Maximum atomic spin moment, distance to the site's neighbours and density of states near the Fermi level of point defects in crystals that contain vanadium

The table lists the maximum atomic spin moment, distance to the site's neighbours and density of states near the Fermi level of 10 point defects in crystals that contain vanadium. All values were calculated with rev-vdW-DF2 in VASP 6.6.1.

| crystal | crystal structure | defect | max. spin moment of an atom (μB) | mean distance to neighbours (Å) | DOS within 0.4 eV of the Fermi level (states/eV per atom) |
|---|---|---|---|---|---|
| VCuO4 | Imma | 25% Cr | 0.20 | 1.64 | 0.35 |
| ZrVSe2S2 | P-3m1 | N-doped, cell of 24 atoms | 0.97 | 2.06 | 0.44 |
| VClO | Pmmn | 12.5% Co | 2.35 | 2.23 | 0.72 |
| VPtS4 | P-3m1 | Fe-doped, cell of 24 atoms | 1.34 | 2.27 | 0.59 |
| VSbSe4 | P-6m2 | W-doped, +2% biaxial strain in the (0001) plane, cell of 24 atoms | 0.67 | 2.58 | 0.59 |
| VS2 | P6_3mc | Bi-doped, cell of 24 atoms | 1.12 | 2.62 | 0.62 |
| VCoTe4 | P-6m2 | Mo-doped, cell of 24 atoms | 0.55 | 2.73 | 0.69 |
| NbVSe2S2 | P3m1 | Br-doped, cell of 24 atoms | 0.79 | 2.73 | 0.65 |
| VMoTe4 | P-6m2 | 25% Sb | 0.74 | 2.80 | 0.74 |
| HfVTe4 | P2/m | Bi-doped, cell of 24 atoms | 1.42 | 3.07 | 0.55 |

Knowing the density of states near the Fermi level of a crystal in this table says little about its maximum atomic spin moment. The maximum atomic spin moment ranges from 0.20 μB for VCuO4 with 25% Cr to 2.35 μB for VClO with 12.5% Co.